For 15 point defects in crystals that contain molybdenum, the change in volume per atom and distance to the site's neighbours were calculated with PET-OMat-S using UPET, and the table gives the results.

| crystal | crystal structure | defect | change in volume (%) | mean distance to neighbours (Å) |
|---|---|---|---|---|
| WMoN2 | Pmm2 | 12.5% Sb | 3.5 | 2.42 |
| W3MoB8 | P3m1 | 16.7% Zr | 2.2 | 2.52 |
| CsLiMoO4 | F-43m | Mg-doped, cell of 28 atoms | 1.9 | 1.94 |
| Mo | bcc | 12.5% Ta | 1.7 | 2.75 |
| TiTaMo2Si8 | C222 | 12.5% Ga | 1.6 | 2.69 |
| HfMoN2 | P-6m2 | 25% C | 1.1 | 2.21 |
| NbMoN2 | Pmm2 | Hf-doped, cell of 32 atoms | 0.4 | 2.25 |
| IrMo3 | Pm-3n | 12.5% Pt | 0.1 | 2.80 |
| TaMoN2 | P-6 | 11.1% Nb | 0.1 | 2.18 |
| MoN | P6_3mc | 4.17% W | 0.0 | 2.17 |
| AlPtMo6 | Pm-3 | Ge-doped, cell of 32 atoms | 0.0 | 2.78 |
| Re3MoO12 | Cmmm | 8.33% H | −0.1 | 1.89 |
| Al5CuWMo | P4/mmm | Mn-doped, cell of 32 atoms | −1.0 | 2.66 |
| NbPt4MoSi6 | Pm | Co-doped, cell of 24 atoms | −1.5 | 2.37 |
| WMoSi4 | Imma | 25% Mn | −1.6 | 2.58 |

The distance to the site's neighbours ranges from 1.89 Å for Re3MoO12 with 8.33% H to 2.80 Å for IrMo3 with 12.5% Pt. No clear link between the change in volume per atom and the distance to the site's neighbours appears in these data.